## The electron affinity, minimum direct gap and ionisation energy of films with (001) faces

Here we summarize PBE+D3 calculations in GPAW 26.7.0 of the electron affinity, minimum direct gap and ionisation energy for 7 films with (001) faces. Before these calculations, all structures had been relaxed with PBE.

\begin{tabular}{lrrrrr}
\hline
crystal & crystal structure & film & electron affinity (eV) & minimum direct gap (eV) & ionisation energy (eV) \\
\hline
ZnSn2O5(001) & Cmcm & 15.6 Å & 5.9 & 0.70 & 6.480 \\
ZnO(001) & rock salt & 13.0 Å & 4.5 & 1.96 & 5.202 \\
AgCl(001) & rock salt & 14.0 Å & 4.5 & 2.29 & 5.508 \\
Si2SeO3(001) & – & 7 Å, Se at the surface & 4.0 & 2.45 & 6.440 \\
Si2SO3(001) & – & 7 Å, S at the surface & 4.2 & 2.90 & 7.058 \\
SiO2(001) & – & 7 Å, O at the surface & 4.5 & 3.63 & 8.082 \\
RbF(001) & rock salt & 17.2 Å & 0.8 & 4.88 & 5.681 \\
\hline
\end{tabular}

In this table, ZnSn2O5(001) has the largest electron affinity, at 5.9 eV, and RbF(001) the smallest, at 0.8 eV. The electron affinity and the minimum direct gap tend to move in opposite directions, so a larger electron affinity usually comes with a smaller minimum direct gap. One exception is SiO2(001), with an electron affinity of 4.5 eV and a minimum direct gap of 3.63 eV, compared with Si2SeO3(001), with an electron affinity of 4.0 eV and a minimum direct gap of 2.45 eV. Its electron affinity is larger, but its minimum direct gap is larger.